# Lattice parameter a and density across crystals of space group R-3m that contain arsenic

For 6 crystals of space group R-3m that contain arsenic, lattice parameter a and density were calculated with GFN1-xTB in tblite 0.8.0 and are tabulated below. Unlike the other columns, the mean atomic mass is fixed by the formula alone.

\begin{tabular}{lrrr}
\hline
crystal & a (Å) & mean atomic mass (u) & density (g/cm³) \\
\hline
GaAs & 4.1156 & 72 & 4.720 \\
In4AsP3 & 3.8249 & 78 & 6.562 \\
GaAlAs2 & 3.7410 & 62 & 5.666 \\
Al4AsP3 & 3.6463 & 34 & 3.353 \\
Al2AsP & 3.6404 & 40 & 3.951 \\
BAs & 3.3545 & 43 & 5.288 \\
\hline
\end{tabular}

Among these crystals, In4AsP3 shows the highest density and Al4AsP3 the lowest, with 6.562 g/cm³ and 3.353 g/cm³. Crystals with a higher mean atomic mass mostly have a higher density as well. An exception is GaAs: its mean atomic mass is higher than that of GaAlAs2 (72 u against 62 u), yet its density is lower (4.720 g/cm³ against 5.666 g/cm³). The lower density of GaAs relative to GaAlAs2, despite heavier atoms, follows from its larger volume per atom: 25.4 Å³ against 18.1 Å³. Averaged over the 3 crystals that contain aluminium, the density is 4.323 g/cm³. The remaining crystals average 5.523 g/cm³.